**A table of crystals that contain chlorine and their Poisson's ratio, elastic constant C44, bulk modulus and formation energy**

We calculated the Poisson's ratio, elastic constant C44, bulk modulus and formation energy for 15 crystals that contain chlorine with PET-MAD-S 1.6 in UPET 0.3.1, and the results are listed below.

```json
[
  {"crystal": "Rb2WCl6", "structure": "Fm-3m", "Poisson's ratio": 0.3282, "C44 (GPa)": 9.2, "bulk modulus (GPa)": 14.67, "formation energy (eV/atom)": -1.60},
  {"crystal": "KHCl2", "structure": "I4/mcm", "Poisson's ratio": 0.2640, "C44 (GPa)": 7.4, "bulk modulus (GPa)": 17.49, "formation energy (eV/atom)": -1.43},
  {"crystal": "NaInICl", "structure": "P4/mmm", "Poisson's ratio": 0.3373, "C44 (GPa)": 3.4, "bulk modulus (GPa)": 18.31, "formation energy (eV/atom)": -1.21},
  {"crystal": "KClF4", "structure": "I4/mcm", "Poisson's ratio": 0.3301, "C44 (GPa)": 9.9, "bulk modulus (GPa)": 22.34, "formation energy (eV/atom)": -1.55},
  {"crystal": "Pb2SbCl", "structure": "P3m1", "Poisson's ratio": 0.4382, "C44 (GPa)": 0.6, "bulk modulus (GPa)": 25.89, "formation energy (eV/atom)": -0.49},
  {"crystal": "Cs2GeSnCl6", "structure": "P4/mmm", "Poisson's ratio": 0.2920, "C44 (GPa)": 8.5, "bulk modulus (GPa)": 26.32, "formation energy (eV/atom)": -1.58},
  {"crystal": "RbHgCl3", "structure": "cubic perovskite", "Poisson's ratio": 0.3295, "C44 (GPa)": 9.9, "bulk modulus (GPa)": 32.42, "formation energy (eV/atom)": -1.38},
  {"crystal": "LiAgCl2", "structure": "P4/mmm", "Poisson's ratio": 0.3631, "C44 (GPa)": 11.2, "bulk modulus (GPa)": 42.37, "formation energy (eV/atom)": -1.34},
  {"crystal": "Pb2BrClF2", "structure": "P4mm", "Poisson's ratio": 0.3172, "C44 (GPa)": 19.4, "bulk modulus (GPa)": 44.78, "formation energy (eV/atom)": -2.00},
  {"crystal": "BaClF", "structure": "P4/nmm", "Poisson's ratio": 0.3076, "C44 (GPa)": 19.7, "bulk modulus (GPa)": 44.88, "formation energy (eV/atom)": -3.67},
  {"crystal": "Cu4BrCl3", "structure": "P3m1", "Poisson's ratio": 0.4152, "C44 (GPa)": 8.3, "bulk modulus (GPa)": 57.91, "formation energy (eV/atom)": -0.52},
  {"crystal": "Pb2NCl", "structure": "R-3m", "Poisson's ratio": 0.3836, "C44 (GPa)": 24.7, "bulk modulus (GPa)": 58.92, "formation energy (eV/atom)": -0.22},
  {"crystal": "CuCl", "structure": "zinc blende", "Poisson's ratio": 0.4228, "C44 (GPa)": 15.0, "bulk modulus (GPa)": 60.86, "formation energy (eV/atom)": -0.55},
  {"crystal": "Zr2Ge2PCl", "structure": "P4mm", "Poisson's ratio": 0.2503, "C44 (GPa)": 68.2, "bulk modulus (GPa)": 111.48, "formation energy (eV/atom)": -0.99},
  {"crystal": "ScV2N2Cl", "structure": "P-6m2", "Poisson's ratio": 0.2479, "C44 (GPa)": 69.5, "bulk modulus (GPa)": 152.31, "formation energy (eV/atom)": -1.28}
]
```

- The highest bulk modulus belongs to ScV2N2Cl (152.31 GPa), and the lowest to Rb2WCl6 (14.67 GPa).
- Crystals with a higher elastic constant C44 mostly have a higher bulk modulus as well.
- Rb2WCl6 and Pb2SbCl go against this. With 9.2 GPa, Rb2WCl6 has the higher elastic constant C44 (for Pb2SbCl it is 0.6 GPa), but the bulk modulus of Rb2WCl6, 14.67 GPa, is lower than that of Pb2SbCl, 25.89 GPa.